Calculated mean nearest-neighbour distance and work function of films with (10-10) faces

Listed below are the mean nearest-neighbour distance and work function of 14 films with (10-10) faces. All values were calculated at the PBEsol level, with GPAW 26.7.0 used throughout.

\begin{tabular}{lrrrr}
\hline
crystal & crystal structure & film & mean nearest-neighbour distance (Å) & work function (eV) \\
\hline
TaC(10-10) & P6\_3mc & 14.7 Å & 2.0444 & 4.797 \\
WN(10-10) & NiAs type & 7.3 Å & 2.1134 & 4.762 \\
ZrN(10-10) & – & 11 Å, N at the surface & 2.2366 & 4.008 \\
MoP(10-10) & NiAs type & 5.5 Å & 2.3968 & 4.822 \\
ZnAlNiSn(10-10) & – & 7 Å, Al at the surface & 2.4439 & 4.307 \\
Ti3Be2Ga(10-10) & P-3m1 & 11.0 Å & 2.4671 & 3.615 \\
Cu2SnBi(10-10) & – & 7 Å, Bi at the surface & 2.5468 & 4.476 \\
RhTe2(10-10) & CdI2 type & 16.9 Å & 2.5953 & 4.632 \\
CrPtSb2(10-10) & – & 7 Å, Sb at the surface & 2.6803 & 4.742 \\
CuAu3Sn4(10-10) & P-3m1 & 11.1 Å & 2.6884 & 4.411 \\
AlGa(10-10) & – & 8 Å, Al at the surface & 2.7614 & 4.150 \\
Na3Bi(10-10) & – & 9 Å, Na at the surface & 3.0176 & 3.107 \\
In(10-10) & P6\_3/mmc & 8.6 Å & 3.2719 & 3.948 \\
Sr(10-10) & hcp & 14.5 Å & 4.1308 & 2.581 \\
\hline
\end{tabular}

A tendency is observed for the work function to be smaller where the mean nearest-neighbour distance is larger. A departure from this tendency is seen for CrPtSb2(10-10) and ZrN(10-10). Although the mean nearest-neighbour distance of CrPtSb2(10-10) (2.6803 Å) is larger than that of ZrN(10-10) (2.2366 Å), its work function is larger, at 4.742 eV against 4.008 eV.